### Crystals of three elements: net spin moments per atom

For 8 crystals of three elements, net spin moments per atom were calculated with PBEsol using VASP. The results are given below. Unlike the other columns, the mean atomic mass does not come from the calculations but from the formula.

```
crystal,structure,net moment per atom (μB),mean atomic mass (u)
Fe2CoPd,Pmma,1.929,69
LiTlFe2,P6_3/mmc,1.170,81
Co2PdPt,P2_1/m,1.071,105
Ta5NbFe7,R3m,0.609,107
La2Mn2O7,Fd-3m,0.545,45
Co4SiGe,Pmn2_1,0.191,56
NbRuO4,I-4m2,0.044,43
MnZnO3,R32,0.000,34
```

Where the mean atomic mass is higher, the net spin moment per atom is usually larger too. Ta5NbFe7 and Fe2CoPd do not follow this tendency. Ta5NbFe7 has the higher mean atomic mass (107 u against 69 u), but its net spin moment per atom is smaller (0.609 μB against 1.929 μB). The largest net spin moment per atom in the table belongs to Fe2CoPd (1.929 μB), the smallest to MnZnO3 (0.000 μB). Mean net spin moment per atom: 1.236 μB for the 3 crystals that contain iron, 0.370 μB for the remaining ones.